Bulk modulus, transverse speed of sound and shear modulus of crystals that contain iridium

The table below lists the bulk modulus, transverse speed of sound and shear modulus of 14 crystals that contain iridium, all calculated with PBEsol in the unnamed code.

```
crystal	structure	bulk modulus (GPa)	transverse speed of sound (km/s)	shear modulus (GPa)
GaIr	Pnma	189.93	1.8	50.31
Ag2RhIr	P3m1	196.30	2.3	72.71
TiIrRuW	P4mm	249.01	2.3	81.23
TaIrGe	half-Heusler	215.97	2.4	81.52
AlCuAgIr	P3m1	170.81	2.5	70.39
PtIrSi	half-Heusler	259.76	2.5	97.97
Ta3Ir	Pm-3n	262.14	2.7	131.22
NbPtIrRu	P4mm	285.27	2.7	118.75
ThLaIr6B4	P6/mmm	261.84	2.7	118.06
AlFeNiIr	Pmmm	216.27	2.7	83.34
Ir3WO8	Immm	288.30	2.8	87.09
TaIr2Mo5	P-4m2	296.03	2.9	120.68
Ta2Al3Ir	P6_3/mmc	198.77	3.1	113.79
NiIrSi2	Pmm2	221.12	3.1	100.95
```

Taken as a whole, the entries with a higher shear modulus also show a higher bulk modulus in most cases. One departure concerns Ta2Al3Ir and TiIrRuW. The shear modulus is 113.79 GPa for Ta2Al3Ir and 81.23 GPa for TiIrRuW, while the bulk modulus is 198.77 GPa and 249.01 GPa respectively, so the bulk modulus of Ta2Al3Ir is lower despite the higher shear modulus. Among the crystals listed, TaIr2Mo5 has the highest bulk modulus, at 296.03 GPa, while AlCuAgIr has the lowest, at 170.81 GPa. For the 3 entries that contain aluminium, the bulk modulus averages 195.28 GPa. The corresponding mean for the other entries is 247.79 GPa.